The following table contains calculated values of the density of states near the Fermi level and maximum atomic spin moment for 11 point defects in crystals that contain nickel. The calculations were carried out in Quantum ESPRESSO with PBEsol.

```
crystal     crystal structure                                              defect  DOS within 0.4 eV of the Fermi level (states/eV per atom)  max. spin moment of an atom (μB)
NiPd                     R-3m                                            12.5% Co                                                       1.40                             2.072
YNi5                   P6/mmm                          Hf-doped, cell of 36 atoms                                                       1.17                             0.320
Fe3Co4Ni5                  Pm                                              10% Au                                                       0.84                             2.740
Fe3CoNi8                 Pmmm                                            6.25% Al                                                       0.83                             2.859
CoNi2Cu3                 P3m1                                            12.5% Ga                                                       0.78                             1.711
MnFeNi6                P4/mmm     16.7% Li, −2% biaxial strain in the (001) plane                                                       0.76                             3.272
FeNi                   P4/mmm    25% Pt, +0.75% biaxial strain in the (001) plane                                                       0.75                             2.679
NiS                 NiAs type                                            16.7% Cr                                                       0.73                             2.204
TaAlNiAg                F-43m                          Mn-doped, cell of 32 atoms                                                       0.48                             0.961
Al3NiPtRh                P4mm                                            8.33% Fe                                                       0.48                             2.923
Al4CoNiRu2               R-3m  Co-on-Al antisite (14-fold site), cell of 32 atoms                                                       0.41                             1.900
```

The maximum atomic spin moment and the density of states near the Fermi level do not appear to be related in any clear way here. For the 4 crystals that contain iron, the mean maximum atomic spin moment is 2.888 μB. For the remaining crystals it is 1.727 μB. MnFeNi6 with 16.7% Li is found to have the largest maximum atomic spin moment in the table (3.272 μB), while Hf-doped YNi5 has the smallest (0.320 μB).